**Volume per atom and Grüneisen parameter of crystals that contain nickel**

This table gathers calculated volume per atom and Grüneisen parameter for 9 crystals that contain nickel. The calculations were done in UPET with PET-OMAD-S.

| crystal | structure | volume per atom (Å³) | Grüneisen parameter at 300 K |
|---|---|---|---|
| Zr3HfNi4Sn4 | P-43m | 18.6 | 1.61 |
| ZrHfNi2Sn2 | P-4m2 | 18.5 | 1.55 |
| ZrTiNi2Sn2 | P-4m2 | 17.8 | 1.55 |
| InNi | P6/mmm | 16.8 | 1.78 |
| LaNi2Si2 | I4/mmm | 15.8 | 1.78 |
| NiIr3Si8 | Pm-3m | 14.6 | 1.68 |
| NiAs | NiAs type | 14.0 | 2.00 |
| ScHfNi4Si4 | Cmmm | 13.4 | 1.91 |
| NiW2B2 | Immm | 10.2 | 1.75 |

As a rule of thumb for this table, the volume per atom is smaller in crystals whose Grüneisen parameter is larger. Not every pair fits. InNi has a Grüneisen parameter of 1.78 and NiIr3Si8 one of 1.68, so the Grüneisen parameter of InNi is larger, but the volume per atom of InNi is larger: 16.8 Å³, compared with 14.6 Å³ for NiIr3Si8. Taking only the 3 crystals that contain zirconium, we get a mean Grüneisen parameter of 1.57. The other crystals give 1.82.